Calculated minimum direct gaps of crystals of two elements

The table lists the minimum direct gaps of 14 crystals of two elements, calculated with PBE+D3 in GPAW. These calculations were performed on structures that had already been relaxed at the PBE level. No calculation is required for the mean atomic mass, which is fixed by the formula.

| crystal | structure | mean atomic mass (u) | minimum direct gap (eV) |
|---|---|---|---|
| K3P | P6_3/mmc | 37.07 | 0.3 |
| HgTe | P3_221 | 164.09 | 0.7 |
| In2O3 | R-3c | 55.53 | 1.0 |
| SnS2 | I-42d | 60.94 | 2.0 |
| ZnS | wurtzite | 48.72 | 2.1 |
| AlH3 | R-3c | 7.50 | 2.3 |
| AlN | P6_3/mmc | 20.49 | 3.2 |
| BeSe | P4_2/mnm | 43.99 | 4.1 |
| BeSe | zinc blende | 43.99 | 4.2 |
| MgH2 | rutile | 8.77 | 4.6 |
| SiO2 | rutile | 20.03 | 5.1 |
| SiO2 | P4_12_12 | 20.03 | 6.0 |
| BeO | zinc blende | 12.51 | 7.3 |
| BeO | rock salt | 12.51 | 8.2 |

A tendency is seen for the mean atomic mass to be lower where the minimum direct gap is larger. An exception to this tendency is SiO2 (rutile): its minimum direct gap is larger than that of AlH3 (5.1 eV against 2.3 eV), yet its mean atomic mass is higher (20.03 u against 7.50 u). The average minimum direct gap differs between the 4 crystals that contain beryllium (5.9 eV) and the rest of the table (2.7 eV).